Below are the in-plane Young's modulus and mean nearest-neighbour distance for 11 single layers. All values were calculated with PET-OMAD-S using UPET.

```
crystal    in-plane Young's modulus (N/m)  mean nearest-neighbour distance (Å)
Sc2GeTe4                               75                                 2.82
Cd2PbBr6                               20                                 2.81
GeSnTeSe                               32                                 2.69
Ga                                     32                                 2.66
ZrNbSnSe6                              46                                 2.62
GeSnSe2                                33                                 2.60
WSe2                                  117                                 2.52
NbS2                                   72                                 2.46
GaInS2                                 62                                 2.43
Si5C3                                 125                                 1.85
AlB3N4                                181                                 1.50
```

The mean nearest-neighbour distance ranges from 1.50 Å for AlB3N4 to 2.82 Å for Sc2GeTe4. A higher in-plane Young's modulus mostly goes with a smaller mean nearest-neighbour distance in this table. Against this tendency, Sc2GeTe4 has a higher in-plane Young's modulus than GeSnSe2 (75 N/m against 33 N/m) and still a larger mean nearest-neighbour distance (2.82 Å against 2.60 Å). Likewise, WSe2 does not fit the pattern when set beside GaInS2. Its in-plane Young's modulus is higher (117 N/m against 62 N/m), yet the mean nearest-neighbour distance of WSe2 is larger than that of GaInS2, 2.52 Å against 2.43 Å.